## Arsenic-doped crystals: change in volume per atom and distance to the site's neighbours

Below are the change in volume per atom and distance to the site's neighbours of 6 arsenic-doped crystals. All values come from PBEsol calculations run in CP2K.

\begin{tabular}{lrrrr}
\hline
crystal & crystal structure & defect & change in volume (\%) & mean distance to neighbours (Å) \\
\hline
Si5C & P-6m2 & As-doped, cell of 36 atoms & 0.699 & 2.367 \\
PbS2 & I4/mcm & As-doped, cell of 24 atoms & 0.494 & 2.270 \\
Se & C2 & As-doped, +2\% biaxial strain in the (11-20) plane, cell of 24 atoms & 0.224 & 2.565 \\
VAg3Te4 & P-43m & As-doped, cell of 32 atoms & -1.272 & 2.489 \\
InCdSbTe & R3m & As-doped, cell of 28 atoms & -1.551 & 2.671 \\
SnPbTeS & R3m & As-doped, cell of 28 atoms & -2.656 & 2.991 \\
\hline
\end{tabular}

- At 0.699 %, the change in volume per atom of As-doped Si5C is the largest in the set, while As-doped SnPbTeS comes lowest with −2.656 %.
- Looking across the table, change in volume per atom tends to fall as distance to the site's neighbours rises, although the trend is not strict.
- Against this trend, As-doped Si5C has a larger distance to the site's neighbours than As-doped PbS2 (2.367 Å and 2.270 Å), but its change in volume per atom of 0.699 % is larger than the 0.494 % of As-doped PbS2.
- On average, the change in volume per atom comes to −1.826 % for the 3 crystals that contain tellurium, against 0.472 % for the rest.